**Density of states near the Fermi level and density of crystals that contain molybdenum**

In this section I turn to 10 crystals that contain molybdenum. Their density of states near the Fermi level and density, as listed below, come from calculations with PBEsol that I carried out in GPAW. Unlike the other columns, the mean atomic mass requires no calculation of the kind described here, since it is fixed by the formula.

| crystal | mean atomic mass (u) | DOS within 0.2 eV of the Fermi level (states/eV per atom) | density (g/cm³) |
|---|---|---|---|
| Zr3GaMo3Sn (R3) | 93.7 | 1.12 | 8.70 |
| W3Mo5 (C2/m) | 128.9 | 0.52 | 13.84 |
| Ta2Mo (P-3m1) | 152.6 | 0.92 | 15.07 |
| Nb2W2Mo (Cm) | 129.9 | 0.50 | 13.32 |
| Ir3Mo3SiGe2 (P-6) | 115.3 | 0.93 | 13.12 |
| Rb2MoCl6 (Fm-3m) | 53.3 | 0.60 | 3.31 |
| Al4Ni2Mo3 (C222) | 57.0 | 0.82 | 6.76 |
| W3Mo (Cmmm) | 161.9 | 0.50 | 17.22 |
| TiMo2SiC4 (P3m1) | 39.5 | 0.24 | 5.42 |
| AgIrRuMo (P3m1) | 124.3 | 0.76 | 14.00 |

No crystal in the table exceeds W3Mo in density (17.22 g/cm³), and none falls below Rb2MoCl6 (3.31 g/cm³). There is a tendency, though not a strict one, for the mean atomic mass to increase with the density.

Consider AgIrRuMo and Nb2W2Mo. The density is 14.00 g/cm³ for AgIrRuMo and 13.32 g/cm³ for Nb2W2Mo, so AgIrRuMo has the higher density. Its mean atomic mass, however, is lower: 124.3 u, as against 129.9 u. The lower density of Nb2W2Mo compared with AgIrRuMo comes entirely from the space its atoms occupy. Its volume per atom is 16.2 Å³, whereas that of AgIrRuMo is 14.7 Å³, and this outweighs the heavier atoms of Nb2W2Mo. Among the crystals that contain tungsten, of which there are 3, the density averages 14.79 g/cm³, while among the rest it averages 9.48 g/cm³.